Crystals that contain sodium and their minimum direct gaps

The minimum direct gaps of 8 crystals that contain sodium were computed with PW91 in VASP 6.6.1. The table collects the results. Before these calculations, the structures were relaxed with PBEsol. The column for mean atomic mass is derived from the formula alone.

| crystal | structure | minimum direct gap (eV) | mean atomic mass (u) |
|---|---|---|---|
| NaScZn4N4 | P2/m | 0.9 | 39 |
| NaLiBi2O6 | R3 | 0.7 | 54 |
| NaS | P6_3/mmc | 1.3 | 28 |
| NaS | P-62m | 1.8 | 28 |
| Na2Li3F5 | I4/mmm | 7.1 | 16 |
| NaZnSiHO4 | P2_12_12_1 | 3.6 | 23 |
| Na4TiP2O9 | Cmme | 2.9 | 22 |
| Na2TaNbO6 | R-3 | 2.3 | 42 |

The minimum direct gap is largest for Na2Li3F5 and smallest for NaLiBi2O6. Crystals with a higher mean atomic mass mostly have a smaller minimum direct gap. For Na2TaNbO6 and NaS (P6_3/mmc) the order is not as expected. Na2TaNbO6 has a higher mean atomic mass (42 u against 28 u) and a larger minimum direct gap (2.3 eV against 1.3 eV).